Crystals of space group P3m1 that contain nitrogen: static permittivity and lattice parameter a

Calculated values of the static permittivity and lattice parameter a for 12 crystals of space group P3m1 that contain nitrogen are collected in the table. The calculations used PBEsol in VASP.

```
crystal    static relative permittivity  a (Å)
AlB5N6                              8.0   2.64
GaAlN2                              9.4   3.15
Al5InN6                             9.4   3.16
ScAl2GaN4                          10.7   3.22
LuAl3N4                            10.1   3.23
YAl3N4                             11.0   3.25
YAl2N3                             11.6   3.27
YGaInN3                            87.9   3.28
YGa2N3                             13.2   3.34
Sc2AlGaN4                          12.0   3.34
YAl2InN4                           11.8   3.37
Sc2AlInN4                          12.8   3.45
```

At the top of the range of static permittivity is YGaInN3 with 87.9. At the bottom is AlB5N6 with 8.0. On the whole, the static permittivity is higher where the lattice parameter a is larger. Against this tendency, YAl2InN4 has a larger lattice parameter a than YGaInN3 (3.37 Å against 3.28 Å) and still a lower static permittivity (11.8 against 87.9). Whether each of these crystals can be made is not shown by calculations of this kind, and a few of them exist only on paper.